Crystals of space group P-3m1: calculated band gaps

Below are 6 crystals of space group P-3m1. Their band gaps come from PBE+D3(BJ) calculations carried out in GPAW. The structures used here had first been relaxed with r2SCAN. Only the mean atomic mass is taken from the formula. The other values are calculated.

\begin{tabular}{lrr}
\hline
crystal & band gap (eV) & mean atomic mass (u) \\
\hline
KAgBr2 & 2.1 & 76.7 \\
Mg2ZnO3 & 3.2 & 27.0 \\
Cs3CdPb2F9 & 3.7 & 73.1 \\
SrZn2Sb2 & 0.0 & 92.4 \\
Bi2O3 & 1.1 & 93.2 \\
Cd2TeSe & 0.0 & 107.8 \\
\hline
\end{tabular}

A higher mean atomic mass tends to go with a smaller band gap in this table. For Cs3CdPb2F9 and Mg2ZnO3, the mean atomic mass is 73.1 u and 27.0 u, and the band gap is 3.7 eV and 3.2 eV. Here the crystal with the higher mean atomic mass has the larger band gap, against the tendency.

A band gap from PBE+D3(BJ) is typically smaller than the measured one.